Calculated formation energy and net spin moment per atom of crystals that contain cobalt

Listed here are 9 crystals that contain cobalt with their formation energy and net spin moment per atom, calculated at the PBEsol level using VASP.

```json
[
  {"crystal": "Nd2CoO4", "structure": "Fmmm", "formation energy (eV/atom)": -2.6270, "net moment per atom (μB)": 0.00},
  {"crystal": "Al3CoIr2", "structure": "C2/m", "formation energy (eV/atom)": -0.8334, "net moment per atom (μB)": 0.02},
  {"crystal": "BaCoO3", "structure": "P6_3/mmc", "formation energy (eV/atom)": -1.9291, "net moment per atom (μB)": 0.20},
  {"crystal": "Al2Co3Pt3", "structure": "Fmmm", "formation energy (eV/atom)": -0.4611, "net moment per atom (μB)": 0.59},
  {"crystal": "CoNiPt4", "structure": "P4/nmm", "formation energy (eV/atom)": -0.0847, "net moment per atom (μB)": 0.67},
  {"crystal": "TiVCo6N2", "structure": "Fm-3m", "formation energy (eV/atom)": -0.1689, "net moment per atom (μB)": 0.71},
  {"crystal": "FeCoCuPb", "structure": "F-43m", "formation energy (eV/atom)": 0.3988, "net moment per atom (μB)": 1.01},
  {"crystal": "FeCoNiCu", "structure": "Pmn2_1", "formation energy (eV/atom)": 0.0766, "net moment per atom (μB)": 1.18},
  {"crystal": "Fe3Co2Ni", "structure": "P4/mmm", "formation energy (eV/atom)": 0.0192, "net moment per atom (μB)": 2.03}
]
```

At 0.3988 eV/atom, the formation energy of FeCoCuPb is the highest in the set. The lowest formation energy belongs to Nd2CoO4, with -2.6270 eV/atom. A higher formation energy usually goes together with a larger net spin moment per atom in this table. FeCoCuPb does not fit this tendency: its formation energy is higher than that of Fe3Co2Ni (0.3988 eV/atom against 0.0192 eV/atom), yet its net spin moment per atom is smaller (1.01 μB against 2.03 μB). Of the crystals in the table, 3 contain iron. Their mean formation energy is 0.1649 eV/atom, compared with -1.0174 eV/atom for the remaining ones.